For 10 crystals that contain gold, we calculated the Debye temperature, Poisson's ratio and longitudinal speed of sound with MACE-MPA-0, using MACE, and gathered the results in the table.

```
crystal,structure,elastic Debye temperature (K),Poisson's ratio,longitudinal speed of sound (km/s)
AuPt3,Cu3Au type,205.1,0.3939,3.68
ZnAu2O4,I4_1/amd,229.9,0.3271,3.33
CoAgAu2Sn4,P2/m,185.8,0.3560,3.28
Au3Pt,Cu3Au type,169.5,0.4063,3.28
CuAu3Sn4,C2/m,154.0,0.3897,3.05
Th2Au3Pd,P-6m2,128.7,0.4268,3.01
CuAgAu4Sn6,P3m1,144.7,0.3949,2.94
InCuAu2Sn4,P2/m,130.2,0.4046,2.80
CuAuSn6Bi2,C2,106.2,0.4220,2.55
NaAuO,Cmme,112.1,0.4251,2.46
```

Crystals with a higher Debye temperature tend to have a higher longitudinal speed of sound as well, though not in every case. The trend does not hold for ZnAu2O4 and AuPt3. With 229.9 K against 205.1 K, ZnAu2O4 is the one whose Debye temperature is higher, but its longitudinal speed of sound is lower (3.33 km/s against 3.68 km/s). Averaged over the 4 crystals that contain copper, the Debye temperature is 133.8 K. Averaged over all the others, it is 171.8 K.